Computed elastic constant C12, maximum zone-centre phonon frequency without LO shift, shear modulus and elastic constant C44 for crystals that contain bromine

The following table gives calculated elastic constant C12, maximum zone-centre phonon frequency without LO shift, shear modulus and elastic constant C44 for 14 crystals that contain bromine. The calculations used PBEsol and were carried out in SIESTA 5.4.2.

```
crystal    structure  C12 (GPa)  max. phonon at Γ, no LO shift (cm⁻¹)  shear modulus (GPa)  C44 (GPa)
Li6BrClO2     P4/mmm       33.0                                 596.8                 41.9         47
Li4BrN          R-3m       28.3                                 637.3                 29.4         29
Sr2H2BrCl       P4mm       23.3                                 939.8                 23.9         26
Li4BrCl3        R-3m       16.7                                 415.8                 23.9         25
Ca2PBr          R-3m       22.3                                 262.9                 23.4         21
BaNa2BrN      P4/mmm       19.5                                 344.7                 21.9         18
La2Br3Cl3        P-6       18.9                                 234.8                 17.9         25
Ba2PBr          R-3m       19.4                                 218.7                 17.3         21
TlSbPBr          R3m       20.0                                 282.1                 16.2         26
La2I3Br3         P-6       14.8                                 148.0                 15.3         24
La2Br3F3         P-6       38.9                                 347.0                 14.7          6
Na4LiBr5      I4/mmm       20.0                                 270.6                 13.0         10
NaBr       rock salt        9.0                                 142.3                 12.1          9
CsKBr2         P-3m1       12.7                                 130.1                  5.5         10
```

The maximum zone-centre phonon frequency without LO shift spans a range from 130.1 cm⁻¹ for CsKBr2 up to 939.8 cm⁻¹ for Sr2H2BrCl. Sorting by maximum zone-centre phonon frequency without LO shift and by shear modulus gives broadly similar orders, since crystals with a higher maximum zone-centre phonon frequency without LO shift tend to have a higher shear modulus. La2Br3F3 and Ca2PBr go against this tendency. The maximum zone-centre phonon frequency without LO shift of La2Br3F3 (347.0 cm⁻¹) is higher than that of Ca2PBr (262.9 cm⁻¹), yet its shear modulus (14.7 GPa) is lower than the shear modulus of Ca2PBr (23.4 GPa). A second exception is Na4LiBr5, which has a higher maximum zone-centre phonon frequency without LO shift than Ba2PBr (270.6 cm⁻¹ against 218.7 cm⁻¹), yet its shear modulus is lower than that of Ba2PBr (13.0 GPa against 17.3 GPa). Averaged over the 4 crystals that contain chlorine, the maximum zone-centre phonon frequency without LO shift is 546.8 cm⁻¹, compared with 278.4 cm⁻¹ for the remaining crystals.